## Calculated band gap and effective electron mass for crystals that contain aluminium

For 13 crystals that contain aluminium, the band gap and effective electron mass were calculated with PBEsol using GPAW. The values are given below. Unlike the other columns, the mean atomic mass is taken from the formula rather than from the calculations.

```
crystal       structure  band gap (eV)  electron mass (mₑ)  mean atomic mass (u)
ScAlO3             P3m1           3.55               0.446                 23.99
AlInSe2          Pmn2_1           0.91               0.211                 74.94
Al5InSb2As4        Pmm2           0.57               0.118                 66.08
AlF3          ReO3 type           7.43               0.542                 20.99
Al2In6SbAsP6         Cm           0.52               0.068                 70.34
AlIn4As2P3           Cm           0.57               0.051                 72.90
Al3InP4           P-43m           1.64               0.455                 39.96
AlIn3Cd2O8         R-3m           1.15               0.188                 51.73
AlBi3O6              R3           2.18               1.413                 74.99
Al5GaSb3As3          Pm           0.52               0.089                 66.22
HfAl2SnO6            R3           2.65               0.787                 44.72
NaAl2AgTe4          I-4           1.44               0.147                 86.90
Al8AsP7            P3m1           1.69               0.322                 31.72
```

Effective electron mass and band gap follow each other loosely: the crystals with a larger effective electron mass are mostly those with a larger band gap. An exception is found for AlInSe2 and NaAl2AgTe4: AlInSe2 has the larger effective electron mass of the two (0.211 mₑ against 0.147 mₑ), yet its band gap is smaller (0.91 eV against 1.44 eV). A further exception is found for AlBi3O6 and ScAlO3: AlBi3O6 has the larger effective electron mass of the two (1.413 mₑ against 0.446 mₑ), yet its band gap is smaller (2.18 eV against 3.55 eV).